Computed ionisation energy and minimum direct gap of films that contain hafnium

Using VASP 6.6.1 and PBEsol, the ionisation energy and minimum direct gap were calculated for 15 films that contain hafnium. The results are tabulated below.

| crystal | crystal structure | film | ionisation energy (eV) | minimum direct gap (eV) |
|---|---|---|---|---|
| HfSiO4(100) | Pmn2_1 | 6.0 Å | 7.15 | 3.93 |
| Cs2HfCl6(111) | Fm-3m | 5.9 Å | 6.85 | 4.28 |
| HfTiO4(100) | I-4m2 | 9.7 Å | 6.46 | 2.63 |
| ZrHfS4(010) | P2_1/c | 12.5 Å | 6.42 | 0.93 |
| HfSnS4(110) | Imma | 10.2 Å | 6.23 | 1.14 |
| HfSe2(001) | P2_1/c | 6.5 Å | 6.03 | 1.17 |
| ZrHfSe4(100) | I-4m2 | 5.3 Å | 5.84 | 0.89 |
| Zr2HfS6(11-20) | P-3m1 | 7.0 Å | 5.58 | 0.94 |
| HfTiTeO3(001) | – | 7 Å, Te at the surface | 5.16 | 0.79 |
| Hf2Sn3O10(001) | – | 8 Å, Hf at the surface | 5.12 | 1.68 |
| RbHfAgTe3(001) | P2_1/m | 10.0 Å | 5.03 | 0.75 |
| ZrHfO4(010) | Pmmn | 5.4 Å | 4.73 | 2.53 |
| ZrHfSe2O2(010) | – | 7 Å, Se at the surface | 4.49 | 0.27 |
| Hf2NiPtGe2(11-20) | R3m | 4.2 Å | 4.14 | 0.28 |
| HfSiC2(11-20) | P3m1 | 5.0 Å | 3.73 | 0.61 |

Taken as a whole, the entries with a higher ionisation energy also show a larger minimum direct gap in most cases. One departure concerns ZrHfS4(010) and ZrHfO4(010). The ionisation energy is 6.42 eV for ZrHfS4(010) and 4.73 eV for ZrHfO4(010), while the minimum direct gap is 0.93 eV and 2.53 eV respectively, so the minimum direct gap of ZrHfS4(010) is smaller despite the higher ionisation energy. Among the crystals listed, HfSiO4(100) has the highest ionisation energy, at 7.15 eV, while HfSiC2(11-20) has the lowest, at 3.73 eV.